For 7 films that contain oxygen, the table gives the surface energy and maximum atomic spin moment as calculated with PBEsol using FLEUR MaX-R8.1.

```
crystal       crystal structure    film  surface energy (J/m²)  max. spin moment of an atom (μB)
MnO(001)              rock salt   6.5 Å                    0.6                              4.18
TiOF(0001)                 R-3m  17.3 Å                    0.2                              0.83
GdNbO4(001)              I4_1/a  11.0 Å                    0.9                              6.88
Ce2O3(0001)               P-3m1   5.9 Å                    0.8                              0.88
Gd2O3(0001)               P-3m1  11.7 Å                    0.9                              6.88
KGdO2(11-20)               R-3m   7.0 Å                    1.0                              6.86
CoO(001)              rock salt  12.5 Å                    0.6                              2.55
```

In most cases, a crystal with a larger maximum atomic spin moment also has a higher surface energy. One exception is MnO(001). It has a larger maximum atomic spin moment than Ce2O3(0001), 4.18 μB against 0.88 μB, but a lower surface energy, 0.6 J/m² against 0.8 J/m².